## Calculated band gaps of crystals with the zinc-blende structure

The following table gives the calculated band gaps of 8 crystals with the zinc-blende structure. The calculations were carried out with revTPSS in VASP. The structures used here had previously been relaxed with r2SCAN. The mean atomic mass is included for comparison. It is obtained from the formula rather than from the calculations.

| crystal | band gap (eV) | mean atomic mass (u) |
|---|---|---|
| ZnS | 2.284 | 48.72 |
| GeC | 1.419 | 42.32 |
| InP | 0.691 | 72.90 |
| GaAs | 0.654 | 72.32 |
| SiSn | 0.557 | 73.40 |
| CsSb | 0.000 | 127.34 |
| HgSe | 0.000 | 139.78 |
| InSb | 0.000 | 118.29 |

The band gap tends to be smaller where the mean atomic mass is higher. An exception is provided by ZnS and GeC. The mean atomic mass is higher for ZnS, at 48.72 u compared with 42.32 u, yet the band gap of ZnS is larger, at 2.284 eV compared with 1.419 eV.